**Computed mean nearest-neighbour distance and minimum direct gap of selected single layers**

This table gives calculated values of the mean nearest-neighbour distance and minimum direct gap for 12 single layers. All calculations were carried out with PBEsol in CP2K 2026.2.

| crystal | mean nearest-neighbour distance (Å) | minimum direct gap (eV) |
|---|---|---|
| GeBi2Te2Se2 | 2.9224 | 0.935 |
| GeSb2Te2Se2 | 2.8702 | 0.813 |
| Sb2Se3 | 2.8524 | 0.853 |
| ScGe2SbS5 | 2.6258 | 0.826 |
| HfPtSe4 | 2.5677 | 0.651 |
| GeSe | 2.5327 | 0.904 |
| Sn2BiPCl2 | 2.4794 | 0.340 |
| BaSnO2 | 2.3731 | 1.210 |
| SnPbO2 | 2.2981 | 2.701 |
| SnO | 2.2737 | 3.032 |
| GeSnO2 | 2.1547 | 2.416 |
| AlN | 1.8039 | 4.144 |

- Of the crystals in the table, AlN has the largest minimum direct gap (4.144 eV) and Sn2BiPCl2 the smallest minimum direct gap (0.340 eV).
- There is a general tendency for the mean nearest-neighbour distance to fall as the minimum direct gap rises: a larger minimum direct gap mostly goes with a smaller mean nearest-neighbour distance.
- Compare GeBi2Te2Se2 with Sn2BiPCl2: GeBi2Te2Se2 has the larger minimum direct gap (0.935 eV against 0.340 eV) but the larger mean nearest-neighbour distance (2.9224 Å against 2.4794 Å).